Crystals that contain selenium: calculated density, mean nearest-neighbour distance and formation energy

What follows is a table of 11 crystals that contain selenium with their density, mean nearest-neighbour distance and formation energy. None of the values is measured. All were calculated at the MACE-MPA-0 level using MACE.

| crystal | structure | density (g/cm³) | mean nearest-neighbour distance (Å) | formation energy (eV/atom) |
|---|---|---|---|---|
| CdCuSeSO8 | Cm | 4.26 | 1.667 | −1.1131 |
| Fe2TeSeS2 | Pm | 6.63 | 2.304 | −0.2974 |
| As2SeO2 | I4/mmm | 5.85 | 2.306 | −0.5458 |
| Zn2SeS | Cm | 4.56 | 2.399 | −0.7567 |
| Cd7Se2S5 | R3m | 4.79 | 2.596 | −0.6364 |
| ZnHg2Se3 | P3m1 | 6.85 | 2.605 | −0.3539 |
| ScGe2Sb3Se8 | C222 | 5.42 | 2.776 | −0.3952 |
| ScPbSe2I | I-4m2 | 4.99 | 2.817 | −1.0081 |
| NaSbSe2 | Fd-3m | 4.76 | 2.951 | −0.6374 |
| Na4Bi3SbSe8 | R-3m | 5.60 | 2.973 | −0.7222 |
| Pb3TeSe2 | C2/c | 7.84 | 3.124 | −0.5149 |

If we compare the density with the formation energy, we find that the two rise together for the most part. One exception is As2SeO2 compared with ScGe2Sb3Se8. Although the density of As2SeO2 is higher, at 5.85 g/cm³ against 5.42 g/cm³, its formation energy of −0.5458 eV/atom is lower than the −0.3952 eV/atom of ScGe2Sb3Se8.

Likewise, when we compare ScPbSe2I with NaSbSe2, ScPbSe2I has the higher density of the two, at 4.99 g/cm³ versus 4.76 g/cm³, whereas its formation energy, −1.0081 eV/atom, is lower than that of NaSbSe2, which is −0.6374 eV/atom. Of all the crystals listed, Pb3TeSe2 has the highest density (7.84 g/cm³) and CdCuSeSO8 the lowest (4.26 g/cm³).